In the table, 12 films with (110) faces that contain copper appear with their mean nearest-neighbour distance and surface energy. Each value was calculated with PET-OMAD-S in UPET 0.3.1.

| crystal | crystal structure | film | mean nearest-neighbour distance (Å) | surface energy (J/m²) |
|---|---|---|---|---|
| Cu(110) | fcc | 6.3 Å | 2.4442 | 1.97 |
| Al2CuRu(110) | Cmme | 8.7 Å | 2.4886 | 1.81 |
| Ti2CuAg(110) | P4mm | 4.5 Å | 2.5383 | 1.78 |
| TiAlCu2(110) | P4mm | 4.1 Å | 2.4703 | 1.69 |
| Zr2CuPt(110) | P4/mmm | 7.0 Å | 2.7759 | 1.58 |
| CuAu(110) | P4/mmm | 10.3 Å | 2.6465 | 1.42 |
| Al2Cu(110) | antifluorite | 6.1 Å | 2.4654 | 1.41 |
| CuAg(110) | P4/nmm | 4.0 Å | 2.4775 | 1.39 |
| AlCu(110) | P4/mmm | 7.9 Å | 2.5534 | 1.27 |
| CuSnP2(110) | I-42d | 5.9 Å | 2.2703 | 0.81 |
| LiCuO(110) | I4/mmm | 12.0 Å | 1.8672 | 0.42 |
| GaCuTe2(110) | I-42d | 6.5 Å | 2.5435 | 0.33 |

Of all entries, Zr2CuPt(110) had the largest mean nearest-neighbour distance (2.7759 Å) and LiCuO(110) the smallest mean nearest-neighbour distance (1.8672 Å). Sorting the crystals by mean nearest-neighbour distance left their surface energy values in no recognisable order. A useful comparison was that of Ti2CuAg(110) with GaCuTe2(110). Their mean nearest-neighbour distances of 2.5383 Å and 2.5435 Å were almost equal, while their surface energies of 1.78 J/m² and 0.33 J/m² were not.